## Computed mean nearest-neighbour distance, density and formation energy for crystals of space group I-4m2

Runs in VASP with PBEsol gave the mean nearest-neighbour distance, density and formation energy of the 9 crystals of space group I-4m2 listed in the table. The column for mean atomic mass came from the chemical formula alone, not from any calculation.

| crystal | mean nearest-neighbour distance (Å) | density (g/cm³) | formation energy (eV/atom) | mean atomic mass (u) |
|---|---|---|---|---|
| Zn8Te4SeS3 | 2.4305 | 5.270 | -0.5344 | 75.5 |
| Sr4MgHf3O10 | 2.2832 | 5.972 | -3.0550 | 59.5 |
| MgZnBiSbN4 | 2.2761 | 8.024 | 0.2094 | 59.6 |
| CaNiCuP2 | 2.4243 | 5.191 | -0.7896 | 44.9 |
| CaCoNiP2 | 2.3811 | 5.330 | -0.9167 | 43.9 |
| RbCd2AsSe | 2.7401 | 4.649 | -0.3910 | 92.8 |
| TiNbCN | 2.1368 | 6.762 | -1.2263 | 41.7 |
| Mg5Se4S | 2.5361 | 3.071 | -1.2506 | 46.9 |
| Hf3W2C5 | 2.0720 | 11.222 | 0.0055 | 96.3 |

The largest mean nearest-neighbour distance in the table was found for RbCd2AsSe, at 2.7401 Å. The smallest mean nearest-neighbour distance was that of Hf3W2C5, at 2.0720 Å. The table showed a tendency for the mean nearest-neighbour distance to be smaller in crystals whose density was higher. Zn8Te4SeS3 and CaNiCuP2 were one exception. Although Zn8Te4SeS3 had the higher density (5.270 g/cm³, against 5.191 g/cm³ for CaNiCuP2), its mean nearest-neighbour distance of 2.4305 Å was larger than the 2.4243 Å of CaNiCuP2.